Below are Debye temperature and mean nearest-neighbour distance of 15 crystals of space group P-43m. All values come from PET-OMAD-S calculations run in UPET 0.3.1.

```
crystal     elastic Debye temperature (K)  mean nearest-neighbour distance (Å)
GaB3N4                               1201                                 1.65
InB3N4                                901                                 1.71
GaB3As4                               498                                 2.15
GaIn3N4                               408                                 2.04
CaMg7Ge4                              377                                 2.78
Si3As4                                369                                 2.40
Zn4SeO3                               305                                 2.06
Y3ScNi4Bi4                            289                                 2.72
Na3Li4AgS4                            254                                 2.62
TaCu3Se4                              214                                 2.43
Cu4BrCl3                              187                                 2.31
Cu4IBr3                               178                                 2.45
Cd3HgTe4                              145                                 2.81
ZnHg3Te4                              142                                 2.71
CuAg3I4                               118                                 2.67
```

Of all entries, Cd3HgTe4 has the largest mean nearest-neighbour distance at 2.81 Å, while GaB3N4 has the smallest at 1.65 Å. Where the Debye temperature is higher, the mean nearest-neighbour distance is smaller in most cases.

CaMg7Ge4 and Cu4BrCl3 run against this: CaMg7Ge4 has the higher Debye temperature (377 K against 187 K), yet its mean nearest-neighbour distance is larger, 2.78 Å against 2.31 Å. Cu4IBr3 and Y3ScNi4Bi4 give one more exception. Although the Debye temperature of Y3ScNi4Bi4 is higher (289 K compared with 178 K), the mean nearest-neighbour distance of Y3ScNi4Bi4 is larger: 2.72 Å compared with 2.45 Å for Cu4IBr3.